For 8 crystals that contain bromine, the band gaps were calculated with LDA using FLEUR. The results are collected in the following table. The atomic positions and cell parameters were fixed at the result of a preceding relaxation with PBEsol. Mean atomic masses are included for reference. They follow from the formula and are not outputs of the calculations.

| crystal | structure | mean atomic mass (u) | band gap (eV) |
|---|---|---|---|
| Cs2SnPbBr6 | P4/mmm | 107.1 | 0.74 |
| Cs2AgBiBr6 | Fm-3m | 106.2 | 1.03 |
| CuBr | zinc blende | 71.7 | 0.36 |
| Cs2PdBr4 | P4/mmm | 98.8 | 1.39 |
| CsCdBr3 | P6_3/mmc | 97.0 | 2.68 |
| Au2BrCl | Amm2 | 127.3 | 0.00 |
| Ag4AsBr | R-3m | 97.7 | 0.00 |
| Cs2SnPbBr3Cl3 | Cmmm | 93.8 | 0.70 |

CsCdBr3 and Ag4AsBr have nearly the same mean atomic mass (97.0 u and 97.7 u), yet their band gaps differ clearly, at 2.68 eV and 0.00 eV. In this table, the band gap shows no clear dependence on the mean atomic mass. Dividing the table into the 5 crystals that contain caesium and the remainder gives mean band gaps of 1.31 eV and 0.12 eV, respectively.